### Crystals of space group R3m that contain arsenic: calculated longitudinal speed of sound and elastic constant C11

The table lists the longitudinal speed of sound and elastic constant C11 of 9 crystals of space group R3m that contain arsenic, calculated with PET-OMat-S in UPET.

```
crystal	longitudinal speed of sound (km/s)	C11 (GPa)
ScAlAs2	4.69	83.58
Ga5Sb4As	4.03	90.24
GaIn2As2P5	4.40	94.10
Ga2In3As3P2	4.38	97.37
AlIn4As3P2	4.44	97.77
ZnSiAsP	5.09	99.00
In7AsP6	4.54	103.33
Al4As3P	6.16	132.36
Al2In2AsN5	6.06	202.83
```

The highest elastic constant C11 in the table belongs to Al2In2AsN5 (202.83 GPa), the lowest to ScAlAs2 (83.58 GPa). As a tendency, the longitudinal speed of sound grows with the elastic constant C11 across these crystals.

Compare Ga2In3As3P2 and ScAlAs2: the elastic constant C11 is 97.37 GPa for Ga2In3As3P2 and 83.58 GPa for ScAlAs2, yet the longitudinal speed of sound of Ga2In3As3P2, 4.38 km/s, is lower than that of ScAlAs2, 4.69 km/s. The 4 crystals that contain aluminium have a mean elastic constant C11 of 129.13 GPa, the others a mean of 96.81 GPa.